## Calculated mean nearest-neighbour distance, density of states near the Fermi level and work function for films with (010) faces

For each of 9 films with (010) faces, the following table gives the mean nearest-neighbour distance, density of states near the Fermi level and work function as calculated with PBE in the unnamed plane-wave code.

```
crystal,crystal structure,film,mean nearest-neighbour distance (Å),DOS within 0.2 eV of the Fermi level (states/eV per atom),work function (eV)
FeCoB2(010),P2_1/m,4.5 Å,1.940,0.75,5.077
HfWO4(010),Pmn2_1,9.8 Å,1.974,0.35,5.087
TiNi4Si2Ge(010),–,"12 Å, Ti at the surface",2.339,0.66,4.108
Ti5Cu2Si3(010),–,"9 Å, Cu at the surface",2.469,0.97,4.052
Al5Cu3Rh2(010),Cm,6.1 Å,2.483,0.46,4.535
Fe3CoNiPt(010),Amm2,5.6 Å,2.502,1.11,4.736
Ti3CoPd2Ge3(010),Amm2,22.9 Å,2.504,0.77,3.893
Hf3CoPd2Ge3(010),Amm2,11.8 Å,2.595,0.52,3.668
AuPdSn8(010),–,"12 Å, Sn at the surface",2.813,0.47,3.998
```

- With 2.813 Å, AuPdSn8(010) shows the largest mean nearest-neighbour distance in the table, while the smallest mean nearest-neighbour distance, 1.940 Å, belongs to FeCoB2(010).
- There is a general tendency for the mean nearest-neighbour distance to be smaller where the work function is larger.
- One deviation concerns Fe3CoNiPt(010) and TiNi4Si2Ge(010), where the work function is larger for Fe3CoNiPt(010) (4.736 eV, compared with 4.108 eV for TiNi4Si2Ge(010)) but the mean nearest-neighbour distance of Fe3CoNiPt(010) (2.502 Å) is larger than that of TiNi4Si2Ge(010) (2.339 Å).